For 8 crystals that contain lithium we calculated the elastic constant C44, longitudinal speed of sound and minimum optical phonon frequency with PET-OMat-S in UPET. The values are set out in the following table.

```
crystal    structure  C44 (GPa)  longitudinal speed of sound (km/s)  min. optical phonon at Γ (cm⁻¹)
LiAlS2          R-3m         29                                6.98                            180.6
Li2TaPO6          R3        160                                7.73                            171.3
Li4GaH4         I4/m         46                                6.46                            162.7
Li2TiWO6          R3         15                                5.04                            151.6
Li2HfMoO6         R3         76                                5.98                            142.3
LiCu2H6         P321         24                                5.38                             95.3
LiFePO4          R-3          9                                5.81                             94.4
Li6CoSb2       P-62m          6                                3.81                             12.1
```

Of the crystals listed, Li2TaPO6 has the highest longitudinal speed of sound (7.73 km/s) and Li6CoSb2 the lowest (3.81 km/s). The data suggest that the longitudinal speed of sound is generally higher for crystals with a higher elastic constant C44. Li2HfMoO6 and LiAlS2 are an exception: the elastic constant C44 of Li2HfMoO6 is higher (76 GPa against 29 GPa), but its longitudinal speed of sound of 5.98 km/s is lower than that of LiAlS2 (6.98 km/s).